Comparison of crystals of two elements by volume per atom and density

Listed are 12 crystals of two elements together with their volume per atom and density. The numbers come from calculations with PBE, run in Quantum ESPRESSO 7.5. The mean atomic mass is not a calculated result. It follows directly from the chemical formula.

| crystal | structure | volume per atom (Å³) | mean atomic mass (u) | density (g/cm³) |
|---|---|---|---|---|
| WSi2 | I4/mmm | 13.7 | 80.0 | 9.72 |
| PbS | CsCl type | 24.4 | 119.6 | 8.14 |
| CoO | I4/mmm | 9.6 | 37.5 | 6.49 |
| SnO | P4/nmm | 19.0 | 67.4 | 5.88 |
| SrTe | CsCl type | 34.2 | 107.6 | 5.23 |
| TiB2 | P6/mmm | 8.6 | 23.2 | 4.50 |
| TiSi | Cmmm | 14.6 | 38.0 | 4.31 |
| SnS | zinc blende | 34.8 | 75.4 | 3.60 |
| ScB | CsCl type | 13.0 | 27.9 | 3.55 |
| LiBr | rock salt | 20.8 | 43.4 | 3.46 |
| BN | wurtzite | 6.0 | 12.4 | 3.45 |
| AlN | zinc blende | 10.7 | 20.5 | 3.19 |

The density spans a range from 3.19 g/cm³ for AlN up to 9.72 g/cm³ for WSi2, which mark the lowest and highest values in the set. Crystals with a higher mean atomic mass tend to have a higher density as well, though the trend has exceptions. SnS runs against this trend. Its mean atomic mass is higher than that of CoO (75.4 u against 37.5 u), yet its density is lower (3.60 g/cm³ against 6.49 g/cm³). Why is SnS less dense than CoO despite its heavier atoms? Its atoms occupy more space, 34.8 Å³ compared with 9.6 Å³, and density is just mean atomic mass over volume per atom.